Mean nearest-neighbour distance and longitudinal speed of sound of crystals that contain lithium

For 11 crystals that contain lithium, the mean nearest-neighbour distance and longitudinal speed of sound below were calculated with PBEsol using VASP.

| crystal | structure | mean nearest-neighbour distance (Å) | longitudinal speed of sound (km/s) |
|---|---|---|---|
| CsLiS | P4/nmm | 2.827 | 3.4 |
| LiPd7 | Fm-3m | 2.719 | 4.8 |
| LiBiTeSe | Pmn2_1 | 2.710 | 2.8 |
| LiAsSe2 | P4/mmm | 2.628 | 4.7 |
| LiCdP | half-Heusler | 2.617 | 5.0 |
| LiAgPbN2 | P-4m2 | 2.253 | 4.1 |
| CsLiO | Cmcm | 2.140 | 2.9 |
| Li5GaTeN2 | P4/mmm | 2.096 | 4.8 |
| Li2Ga2TeO3 | C2 | 1.953 | 4.2 |
| LiZnN | P2_1/c | 1.950 | 5.7 |
| LiAuO | Cmme | 1.892 | 3.1 |

The mean nearest-neighbour distance is largest for CsLiS and smallest for LiAuO, at 2.827 Å and 1.892 Å. Across these crystals, longitudinal speed of sound and mean nearest-neighbour distance vary without a clear connection.